This table covers 14 crystals that contain cadmium. For each it gives longitudinal speed of sound, shear modulus and transverse speed of sound, as calculated with r2SCAN using VASP.

| crystal | structure | longitudinal speed of sound (km/s) | shear modulus (GPa) | transverse speed of sound (km/s) |
|---|---|---|---|---|
| YCdPd | half-Heusler | 3.81 | 19.2 | 1.7 |
| Mg4CdSe3S2 | I-4m2 | 4.84 | 18.3 | 2.3 |
| K4CdAsP | R3m | 3.43 | 8.3 | 1.9 |
| Cd2Si2Sb3As | C2 | 4.19 | 27.6 | 2.3 |
| MgAl4CdO8 | F-43m | 8.49 | 87.3 | 4.4 |
| CaCd3 | Cu3Au type | 3.16 | 16.7 | 1.6 |
| MgCd | Pmma | 3.93 | 24.6 | 2.1 |
| CdSiSbAs | I2_12_12_1 | 4.33 | 29.0 | 2.4 |
| CdTe | P6_222 | 3.26 | 18.1 | 1.7 |
| Cd4Se3S | P-43m | 3.75 | 15.9 | 1.7 |
| Cd2TeSe | Pmn2_1 | 3.42 | 14.8 | 1.6 |
| Cd3Ni | Cu3Au type | 3.76 | 28.9 | 1.8 |
| MgCdTe2 | P-3m1 | 3.40 | 12.4 | 1.4 |
| CdAu | WC type | 2.85 | 18.0 | 1.2 |

The longitudinal speed of sound ranges from 2.85 km/s for CdAu to 8.49 km/s for MgAl4CdO8. Crystals with a higher longitudinal speed of sound mostly have a higher transverse speed of sound too. YCdPd and K4CdAsP go against this. The longitudinal speed of sound of YCdPd is higher, 3.81 km/s against 3.43 km/s. Yet its transverse speed of sound is lower, 1.7 km/s against 1.9 km/s. Of these crystals, 4 contain magnesium. Their mean longitudinal speed of sound is 5.17 km/s, against 3.60 km/s for the others. Whether every crystal here can be made is not shown by such calculations. Some exist only on paper.